This table collects the calculated electron affinity, minimum direct gap and ionisation energy of 8 films with (11-20) faces. All values come from revPBE+D3(BJ) calculations carried out in VASP. Before these calculations, the crystal structures were relaxed with PBEsol.

```
crystal,crystal structure,film,electron affinity (eV),minimum direct gap (eV),ionisation energy (eV)
GaInN2(11-20),P3m1,8.4 Å,4.4,0.825,5.2
Al4SbAsP2(11-20),R3m,8.0 Å,4.2,1.212,5.1
GaInP2(11-20),P3m1,8.0 Å,3.6,1.903,5.3
AlAuTe2(11-20),R3m,4.5 Å,3.3,2.046,5.4
Li2AlAuAs2(11-20),R3m,8.5 Å,3.3,0.928,3.9
CaLiGaAs2(11-20),P3m1,8.3 Å,3.3,0.719,4.0
KHgSb(11-20),P6_3/mmc,4.8 Å,2.4,1.204,3.4
Ca2BrCl3(11-20),P-6m2,9.4 Å,1.8,4.265,6.0
```

Where the ionisation energy is higher, the minimum direct gap is generally larger too. Compare GaInN2(11-20) with KHgSb(11-20): the ionisation energy is 5.2 eV for GaInN2(11-20) and 3.4 eV for KHgSb(11-20), so higher for GaInN2(11-20), whereas the minimum direct gap of GaInN2(11-20), 0.825 eV, is smaller than that of KHgSb(11-20), 1.204 eV. Taking the 3 crystals that contain arsenic separately gives a mean minimum direct gap of 0.953 eV, while the remaining crystals average 2.049 eV. The values of minimum direct gap span the interval between CaLiGaAs2(11-20), with 0.719 eV, and Ca2BrCl3(11-20), with 4.265 eV.